Table of defect formation energy, maximum shift of a host atom and outward shift of the neighbours for arsenic vacancies

The table lists the defect formation energy, maximum shift of a host atom and outward shift of the neighbours of 12 arsenic vacancies, calculated with PBEsol in VASP.

| crystal | crystal structure | defect | defect formation energy (eV) | max. shift of a host atom (Å) | mean outward shift of neighbours (Å) |
|---|---|---|---|---|---|
| Al3SbAs2 | I-4m2 | As vacancy, cell of 29 atoms | 3.84 | 0.50 | −0.31 |
| Al2SbAs | R3m | As vacancy, cell of 27 atoms | 3.68 | 1.15 | −0.37 |
| AlAs | Imm2 | As vacancy, −1.6% biaxial strain in the (110) plane, cell of 31 atoms | 2.89 | 0.43 | −0.33 |
| Ga2In3As4P | R3m | As vacancy (next to 3 Ga and 1 In), cell of 29 atoms | 2.86 | 0.67 | −0.18 |
| Al2Ga3Sb3As2 | Imm2 | As vacancy, cell of 29 atoms | 2.81 | 0.93 | −0.26 |
| Ga4Sb3As | R3m | As vacancy, cell of 31 atoms | 2.46 | 1.15 | −0.33 |
| GaInAs2 | Cm | As vacancy (site 2 of 6), cell of 23 atoms | 2.42 | 1.09 | −0.20 |
| In3Sb2As | I-4m2 | As vacancy, cell of 29 atoms | 2.38 | 0.31 | −0.28 |
| In6As5P | Cm | As vacancy (site 2 of 5), cell of 23 atoms | 2.31 | 0.69 | −0.14 |
| In5Sb2As2P | Cm | As vacancy (site 2 of 2), cell of 29 atoms | 2.09 | 1.11 | −0.38 |
| In4Sb2AsP | R3m | As vacancy, cell of 31 atoms | 1.90 | 1.18 | −0.35 |
| KHgAs | P6_3/mmc | As vacancy, cell of 23 atoms | 1.42 | 0.07 | −0.07 |

No clear trend connects outward shift of the neighbours with defect formation energy in this table. Of the crystals, 4 contain aluminium. Their mean defect formation energy is 3.31 eV, against 2.23 eV for the others. Defect energies are for neutral defects, with atoms exchanged with the pure elements.